**Table of formation energy, volume per atom and density for crystals of space group I4/mmm that contain bromine**

The following 12 crystals of space group I4/mmm that contain bromine were calculated with PBEsol in VASP 6.6.1, and the table gives their formation energy, volume per atom and density. Whether each of these crystals can be synthesised is not shown by calculations of this kind, and some are known only on paper.

```
crystal,formation energy (eV/atom),volume per atom (Å³),density (g/cm³)
Sr3Ru2Br2O5,-1.854,16.75,5.82
Cs3Rb2I3Br2,-1.749,49.52,3.72
Ca4CBr4,-1.379,24.09,3.77
Cu3IBr2,-0.150,19.59,6.74
K3Mo2Br10O,-1.268,30.25,3.86
K3Re2Br10O,-1.083,30.08,4.50
Au3IBr2,0.081,23.44,10.36
Cs2Sn2BrCl5,-1.464,34.25,3.69
Cs2AgAuBr6,-1.060,32.62,5.34
Cs2AgBiI4Br2,-1.111,39.97,5.19
Ag3IBr2,-0.352,24.24,6.97
Sr2Ca2AsPBr2,-1.525,27.85,3.88
```

- The formation energy and the density broadly rise together: a higher formation energy usually comes with a higher density.
- K3Mo2Br10O and Sr3Ru2Br2O5 do not follow this tendency. K3Mo2Br10O has the higher formation energy (-1.268 eV/atom against -1.854 eV/atom), but its density (3.86 g/cm³) is lower than that of Sr3Ru2Br2O5 (5.82 g/cm³).
- The highest density in the table belongs to Au3IBr2 (10.36 g/cm³), the lowest to Cs2Sn2BrCl5 (3.69 g/cm³).